Films that contain tungsten: work function and density of states near the Fermi level

For 8 films that contain tungsten I have computed the work function and density of states near the Fermi level with r2SCAN, using VASP. The results are collected in the table below. I did not relax the structures with the method used for the properties but beforehand, with LDA.

<table>
<tr><th>crystal</th><th>crystal structure</th><th>film</th><th>work function (eV)</th><th>DOS within 0.2 eV of the Fermi level (states/eV per atom)</th></tr>
<tr><td>TiWO4(100)</td><td>I-4m2</td><td>5.8 Å</td><td>4.056</td><td>0.30</td></tr>
<tr><td>W3Si4Ge2(001)</td><td>C2/m</td><td>13.7 Å</td><td>4.271</td><td>0.47</td></tr>
<tr><td>AlCoW(0001)</td><td>P3_112</td><td>4.3 Å</td><td>4.602</td><td>0.60</td></tr>
<tr><td>W3Mo2(100)</td><td>C2/m</td><td>19.2 Å</td><td>4.360</td><td>0.61</td></tr>
<tr><td>Al5W(10-10)</td><td>P6_322</td><td>4.2 Å</td><td>4.571</td><td>0.66</td></tr>
<tr><td>W2Mo(110)</td><td>Cmme</td><td>6.4 Å</td><td>4.349</td><td>0.89</td></tr>
<tr><td>NbW(010)</td><td>Cmmm</td><td>6.7 Å</td><td>4.777</td><td>0.89</td></tr>
<tr><td>TiTaW2(010)</td><td>Cmm2</td><td>6.8 Å</td><td>4.858</td><td>1.17</td></tr>
</table>

The density of states near the Fermi level ranges from 0.30 states/eV per atom for TiWO4(100) to 1.17 states/eV per atom for TiTaW2(010). I find that density of states near the Fermi level and work function tend to rise together: where the density of states near the Fermi level is higher, the work function is usually larger as well. I note an exception in W2Mo(110) and AlCoW(0001). Although W2Mo(110) has a higher density of states near the Fermi level (0.89 states/eV per atom) than AlCoW(0001) (0.60 states/eV per atom), its work function of 4.349 eV is smaller than the 4.602 eV found for AlCoW(0001).